**Films with (010) faces: calculated band gap and electron affinity**

The band gap and electron affinity given below for 10 films with (010) faces were obtained from PBE calculations performed with VASP 6.6.1.

```
crystal           crystal structure                    film  band gap (eV)  electron affinity (eV)
La2YSc2InN6(010)                  –  7 Å, La at the surface           0.38                   1.637
LaBO3(010)                   P2_1/m                   5.1 Å           3.57                   2.936
BaI2(010)                      Pnma                   8.2 Å           3.67                   2.976
ZrTiO4(010)                P2_12_12                  10.3 Å           2.90                   3.801
MgZnO2(010)                    C2/m                   7.6 Å           0.77                   4.049
Si2P2O(010)                  Cmc2_1                   9.5 Å           1.08                   4.170
Al2GaAs2P(010)                    –  12 Å, P at the surface           1.06                   4.188
TiO2(010)                      Pbcn                  11.2 Å           2.59                   4.497
Al3InSb2P2(010)                  Cm                   6.3 Å           0.38                   4.822
Ge2SiN4(010)                 P2_1/m                   6.1 Å           1.29                   4.858
```

Ge2SiN4(010) shows the largest electron affinity of all entries, 4.858 eV. At the other end of the range lies La2YSc2InN6(010), with 1.637 eV. We find no consistent trend linking the electron affinity to the band gap among the entries listed.